### Calculated volume per atom and density for crystals that contain indium

Calculations with PBE in VASP 6.6.1 give the volume per atom and density shown here. The set holds 11 crystals that contain indium. Whether each crystal can be made is a separate question. Calculations like these leave it open. Some of the crystals exist only on paper.

```
crystal             volume per atom (Å³)  density (g/cm³)
Ga3In2Sb5 (R3m)                     32.6             5.33
Al2GaInN4 (P-42m)                   12.1             5.04
ScZnInO4 (R3m)                      13.1             5.24
Na2InSn (P6_3/mmc)                  29.8             3.89
In2TeS (Ima2)                       30.5             5.30
Ga3In3SbAs2P3 (Pm)                  26.1             4.88
InBBi2 (R3m)                        28.0             8.06
In2SbP (P3m1)                       31.3             5.07
AlGa2In9As12 (Cm)                   28.2             5.16
Ga5InSb3P3 (Cm)                     26.1             4.89
Sr2InAgO4 (P4/mmm)                  18.2             5.26
```

No clear link between density and volume per atom appears here. The density of a crystal follows from two numbers. One is the mean atomic mass in u. The other is the volume per atom in Å³. Their ratio, times 1.6605, is the density in g/cm³.